Crystals of space group R3m that contain sulfur, calculated density, mean nearest-neighbour distance, formation energy and effective hole mass

10 crystals of space group R3m that contain sulfur. Columns: density, mean nearest-neighbour distance, formation energy and effective hole mass. Values calculated with PBE, run in VASP 6.6.1.

```
crystal      density (g/cm³)  mean nearest-neighbour distance (Å)  formation energy (eV/atom)  hole mass (mₑ)
Ge3PbSe3S              5.921                                 2.74                      −0.279           0.253
Y4CdAs4S               4.077                                 2.72                      −0.950           1.773
Ge4Te3S                5.442                                 2.67                      −0.104           0.068
Cd5Se4S                5.202                                 2.65                      −0.620           0.168
CdPbS2                 5.174                                 2.64                      −0.471           0.980
Mg4ZnTe3S2             3.537                                 2.59                      −0.955           0.371
Zn5Te4S                5.229                                 2.58                      −0.487           0.192
MgPbS2                 4.257                                 2.57                      −0.843           1.491
Mg2Zn3Se2S3            3.647                                 2.42                      −0.972           0.433
VCu3SeS3               4.193                                 2.26                      −0.586           0.702
```

Range of density: from 3.537 g/cm³ for Mg4ZnTe3S2 to 5.921 g/cm³ for Ge3PbSe3S. Crystals with a higher density mostly have a higher formation energy as well. Exception: Ge3PbSe3S has the higher density (5.921 g/cm³ vs 5.442 g/cm³ for Ge4Te3S), but its formation energy is lower (−0.279 eV/atom vs −0.104 eV/atom). 3 crystals contain magnesium. Their mean density is 3.814 g/cm³, against 5.034 g/cm³ for the rest.

PBE usually gives volumes slightly larger than measured, and so densities slightly too low.